## Volume per atom and density for a set of crystals of space group P3m1

For 17 crystals of space group P3m1, the volume per atom and density were calculated with PBE using VASP, and the results are collected in the table below.

```
crystal     volume per atom (Å³)  density (g/cm³)
ZnCd2HgTe4                34.711            5.987
Sr2GaIn2Pb                31.640            5.964
Cd4TeSe3                  31.388            5.384
InAuSe2                   29.987            6.503
AlTlAsP                   25.866            5.413
K2Sn2CS                   25.852            3.851
Si2Ge3Sn                  24.686            4.403
AlGa5As6                  23.720            4.814
AlGaInP3                  22.643            3.721
CdCu3S4                   19.587            4.571
Cu3Se2S                   19.222            5.481
MgGePN                    17.297            3.406
MgZn4Cd3O8                14.015            5.562
TiAl2CoNi2                12.430            6.193
Al5GaIn2N8                12.052            4.705
TaNb2CN2                  11.130           10.115
Ti2CrMo5N8                 9.789            7.840
```

The density ranges from 3.406 g/cm³ for MgGePN to 10.115 g/cm³ for TaNb2CN2. There is no evident relation in this table between the density of a crystal and its volume per atom. For any crystal, the density equals the mean atomic mass, in u, divided by the volume per atom, in Å³, multiplied by 1.6605 to obtain a value in g/cm³. A mean density of 4.180 g/cm³ is found for the 3 crystals that contain phosphorus, compared with 5.812 g/cm³ for the rest of the table. Although the density of Cd4TeSe3 (5.384 g/cm³) is close to that of Cu3Se2S (5.481 g/cm³), the two differ markedly in volume per atom, with 31.388 Å³ and 19.222 Å³.